Calculated values of layer spacing, interlayer binding energy and band gap for sheets that contain selenium

The table below lists the layer spacing, interlayer binding energy and band gap of 14 sheets that contain selenium. I calculated all values with rev-vdW-DF2 in VASP.

| crystal | form | layer spacing (Å) | binding energy of the two layers (J/m²) | band gap (eV) |
|---|---|---|---|---|
| Cr2TeSe2 | parallel, Te over a deeper Se | 9.190 | 0.378 | 0.0 |
| WSe2 | parallel, Se over W | 6.560 | 0.354 | 1.4 |
| TiSe2 | turned 180°, Se over a deeper Se | 6.183 | 0.350 | 0.0 |
| GeBiSbSe4 | turned 180°, Se over Bi | 13.339 | 0.330 | 0.0 |
| MoSe2 | turned 180°, Se over a hollow | 6.596 | 0.326 | 1.2 |
| ScGe2SbSe5 | parallel, Se over Sb | 16.155 | 0.297 | 0.0 |
| Sc2GeTe2Se2 | parallel, Se over Ge | 14.034 | 0.287 | 0.0 |
| Ga2TeSe | parallel, Te over a hollow | 8.187 | 0.252 | 0.8 |
| GeSe | turned 180°, Ge over a hollow | 4.508 | 0.247 | 1.1 |
| MoTeSe | turned 180°, Te over Se | 7.407 | 0.239 | 0.7 |
| WTeSe | parallel, Te over Se | 7.467 | 0.232 | 0.8 |
| CdSiTe2Se | turned 180°, Te over Te | 10.921 | 0.231 | 0.0 |
| GeSb2Se4 | turned 180°, Se over Se | 14.139 | 0.199 | 0.0 |
| PbSe | parallel, Pb over Se | 5.322 | 0.170 | 0.5 |

Crystals with a larger layer spacing mostly have a smaller band gap. Compare Ga2TeSe with TiSe2. Although Ga2TeSe has the larger layer spacing, 8.187 Å against 6.183 Å, its band gap of 0.8 eV is larger than that of TiSe2, 0.0 eV.